For 12 crystals that contain nitrogen, effective electron masses were calculated with r2SCAN+D3(BJ) in VASP 6.6.1 and are tabulated below. Relaxation of the structures was done earlier with PBE+D3(BJ). The column of mean atomic mass needs no calculation, since the formula fixes it.

```
crystal,structure,mean atomic mass (u),electron mass (mₑ)
GaBAsN,P-6m2,42.37,0.20
AlGa5N6,P-6m2,38.30,0.18
ZnSiN2,R3m,30.37,0.25
InB3PN3,Pmm2,27.53,0.57
AlGaBN3,P6_3mc,24.92,0.33
Al2GaBN4,Pmm2,23.82,0.33
GaB3PN3,Pmm2,21.89,0.58
AlGaB2N4,Pmm2,21.79,0.48
AlB3P2N2,Cm,18.67,0.74
B2PN,Pmm2,16.65,0.53
AlB3PN3,Pmm2,16.55,0.51
CuH4C5SN3,P2_1,14.41,5.77
```

The effective electron mass spans from 0.18 mₑ for AlGa5N6 to 5.77 mₑ for CuH4C5SN3. Crystals whose mean atomic mass is higher tend to have a smaller effective electron mass. One case against the tendency is InB3PN3 versus AlGaB2N4: mean atomic mass 27.53 u against 21.79 u, but effective electron mass 0.57 mₑ against 0.48 mₑ, so the effective electron mass of InB3PN3 is larger. Compared with AlB3PN3, GaB3PN3 too has a higher mean atomic mass (21.89 u to 16.55 u) and yet a larger effective electron mass (0.58 mₑ to 0.51 mₑ). The 9 crystals that contain boron have a mean effective electron mass of 0.47 mₑ, the others one of 2.07 mₑ. The series AlB3PN3 0.51 mₑ, GaB3PN3 0.58 mₑ, InB3PN3 0.57 mₑ gives an effective electron mass that rises at some steps and falls at others.